**Table of minimum direct gap, effective electron mass and formation energy for crystals of three elements**

Using the unnamed code and r2SCAN+D3(BJ)-ATM, we obtained the minimum direct gap, effective electron mass and formation energy of 9 crystals of three elements, listed in the table that follows.

| crystal | structure | minimum direct gap (eV) | electron mass (mₑ) | formation energy (eV/atom) |
|---|---|---|---|---|
| Sc4InN5 | I4/mmm | 0.60 | 0.28 | -1.7801 |
| GaIn4P5 | R3m | 0.92 | 0.10 | -0.3719 |
| LiAg3O2 | R-3m | 1.18 | 2.48 | -0.5784 |
| MoTeSe | R3m | 1.37 | 0.61 | -0.5049 |
| NbBiC2 | P6_3mc | 1.44 | 0.41 | 0.6617 |
| AsPO4 | Cmcm | 1.73 | 0.58 | -1.6854 |
| Bi4S3O3 | C2 | 1.75 | 0.32 | -0.7959 |
| LaCuO2 | P6_3/mmc | 2.76 | 0.84 | -2.4987 |
| LiGaSe2 | I-42d | 2.76 | 0.28 | -1.0586 |

Knowing the minimum direct gap of a crystal in this set says little about its effective electron mass. Looking at the effective electron mass, the largest value belongs to LiAg3O2 (2.48 mₑ) and the smallest to GaIn4P5 (0.10 mₑ).